Calculated mean nearest-neighbour distance, ionisation energy, surface energy and electron affinity for films with (100) faces

Let's start with the table. It has 9 films with (100) faces, and the mean nearest-neighbour distance, ionisation energy, surface energy and electron affinity for each come from calculations with PBE in Quantum ESPRESSO 7.5.

| crystal | crystal structure | film | mean nearest-neighbour distance (Å) | ionisation energy (eV) | surface energy (J/m²) | electron affinity (eV) |
|---|---|---|---|---|---|---|
| SnO2(100) | rutile | 4.8 Å | 2.0323 | 8.024 | 1.047 | 6.227 |
| SiO2(100) | P4_12_12 | 10.2 Å | 1.5864 | 7.062 | 1.888 | 4.764 |
| AlFeF5(100) | Immm | 5.4 Å | 1.8245 | 4.595 | 0.653 | 4.571 |
| Pb4TeS3(100) | C2/m | 21.3 Å | 2.8644 | 5.129 | 0.354 | 4.391 |
| LiAg3Cl4(100) | C2/m | 12.8 Å | 2.5338 | 6.088 | 0.219 | 4.322 |
| Pb5Te2Se3(100) | C2/m | 19.4 Å | 3.0193 | 4.667 | 0.330 | 4.103 |
| Mg3Zn2O5(100) | C2/m | 17.5 Å | 2.0571 | 4.265 | 2.304 | 3.884 |
| ZrO2(100) | P4_2/nmc | 7.2 Å | 2.0220 | 6.014 | 0.869 | 2.475 |
| YAlGaN3(100) | P2_1 | 15.3 Å | 1.9528 | 3.784 | 1.552 | 1.813 |

For ionisation energy, the two ends are SnO2(100) at 8.024 eV and YAlGaN3(100) at 3.784 eV. A crystal with a higher ionisation energy here usually also has a larger electron affinity, though it isn't a strict rule. If you compare ZrO2(100) with AlFeF5(100), it goes against the trend. ZrO2(100) has the higher ionisation energy (6.014 eV against 4.595 eV), and still its electron affinity (2.475 eV) is smaller than that of AlFeF5(100) (4.571 eV).